This table holds the mean nearest-neighbour distance and transverse speed of sound of 6 crystals that contain gallium, calculated with LDA in VASP.

```
crystal       structure  mean nearest-neighbour distance (Å)  transverse speed of sound (km/s)
ScGa2N3            P3m1                                1.961                               3.5
AlGa3P2N2          Cmm2                                2.054                               3.9
GaAs        zinc blende                                2.430                               2.9
GaIn2P3           I-4m2                                2.441                               2.9
Ga2In2SbP3         Cmm2                                2.446                               2.7
GaAgTe2           I-42d                                2.638                               1.8
```

As a rule in this table, a larger mean nearest-neighbour distance goes together with a lower transverse speed of sound. I note AlGa3P2N2 against ScGa2N3 as an exception: the mean nearest-neighbour distance is 2.054 Å vs. 1.961 Å, so the mean nearest-neighbour distance of AlGa3P2N2 is larger, while its transverse speed of sound, 3.9 km/s, is higher than the 3.5 km/s I get for ScGa2N3. The mean nearest-neighbour distance ranges from 1.961 Å for ScGa2N3 to 2.638 Å for GaAgTe2.